Crystals of space group Fm-3m that contain chlorine: mean nearest-neighbour distance and density

The mean nearest-neighbour distance and density were calculated for 10 crystals of space group Fm-3m that contain chlorine. The method is MACE-MPA-0. The program is MACE.

```
crystal     mean nearest-neighbour distance (Å)  density (g/cm³)
Li6CoCl8                                 2.5268              2.3
Li6ZnCl8                                 2.5406              2.3
Li6CdCl8                                 2.6163              2.5
Li6HgCl8                                 2.6290              3.0
Cs2LiYCl6                                2.8779              3.2
K2CuPbCl6                                2.7391              3.2
LiScAg2Cl6                               2.6505              3.4
Rb2PtCl6                                 2.6456              3.5
Cs2AgPCl6                                2.7377              3.5
Cs2AgSbCl6                               2.9258              3.6
```

The density and the mean nearest-neighbour distance tend to rise together. A higher density mostly goes with a larger mean nearest-neighbour distance. Rb2PtCl6 is an exception. Its density is higher than that of Cs2LiYCl6 (3.5 g/cm³ against 3.2 g/cm³). But its mean nearest-neighbour distance is smaller: 2.6456 Å against 2.8779 Å. Consider Li6ZnCl8 2.5406 Å, Li6CdCl8 2.6163 Å, Li6HgCl8 2.6290 Å. One element goes down a group from each crystal to the next. The mean nearest-neighbour distance rises every time.

Some of these crystals exist only on paper. Calculations of this kind do not show which ones can be made.